The values in the table were obtained from SevenNet-0 calculations in SevenNet 0.13.0 and cover the volume per atom and density of 9 crystals that contain scandium. The column for mean atomic mass was filled in from the formulas, not from the calculations.

| crystal | structure | volume per atom (Å³) | density (g/cm³) | mean atomic mass (u) |
|---|---|---|---|---|
| ScGeSbTe4 | Cccm | 30.996 | 5.7 | 107.1 |
| ScGaO3 | C2/m | 12.161 | 4.4 | 32.5 |
| ScAlN2 | Fd-3m | 10.028 | 4.1 | 25.0 |
| Sc4AlN5 | Immm | 10.897 | 4.2 | 27.7 |
| LaScAg2O4 | P2/m | 16.920 | 5.7 | 58.0 |
| Mg2ScPO2 | I4/mmm | 14.046 | 3.1 | 26.1 |
| ScTaPb2O6 | Fm-3m | 13.831 | 8.8 | 73.6 |
| Sr2ScBiO6 | R-3 | 14.388 | 6.1 | 52.5 |
| ScH2 | fluorite | 9.076 | 2.9 | 15.7 |

The density ranged from 2.9 g/cm³ for ScH2 to 8.8 g/cm³ for ScTaPb2O6, so these two crystals had the lowest and the highest density in the set. The mean atomic mass and the density mostly rose together: crystals with a higher mean atomic mass generally showed a higher density. The tendency did not hold for ScGeSbTe4 and Sr2ScBiO6. Although the mean atomic mass of ScGeSbTe4 was higher (107.1 u, compared with 52.5 u), its density came out lower (5.7 g/cm³, compared with 6.1 g/cm³). The volume per atom explained the result: 30.996 Å³ for ScGeSbTe4 against 14.388 Å³ for Sr2ScBiO6. This difference more than made up for the heavier atoms of ScGeSbTe4, so ScGeSbTe4 was the less dense crystal.